## Single layers: calculated net spin moment per atom and band gap

The following values of net spin moment per atom and band gap for 11 single layers are calculated, not measured. The calculations used WC as implemented in GPAW. Structural relaxation was carried out separately, with PBEsol, before these values were calculated.

```
crystal    net moment per atom (μB)  band gap (eV)
MnCdBr3Cl                     0.833          1.868
CrBr3                         0.750          1.606
CrIBr2                        0.750          1.417
CrI3                          0.750          1.317
CrClO                         1.000          0.710
CrBrO                         1.000          0.546
Hf2VSe6                       0.133          0.000
VBrO                          0.666          0.000
VSnSe2S2                      0.115          0.000
NiO                           0.497          0.000
ZrVTe2Se2                     0.220          0.000
```

Splitting the table, the 3 crystals that contain selenium give a mean net spin moment per atom of 0.156 μB, while the others give 0.781 μB. As a rule, though not always, a larger band gap comes with a larger net spin moment per atom. Compare CrBr3 and CrBrO: the band gap is larger for CrBr3 (1.606 eV as opposed to 0.546 eV), yet the net spin moment per atom of CrBr3 is smaller, at 0.750 μB against 1.000 μB.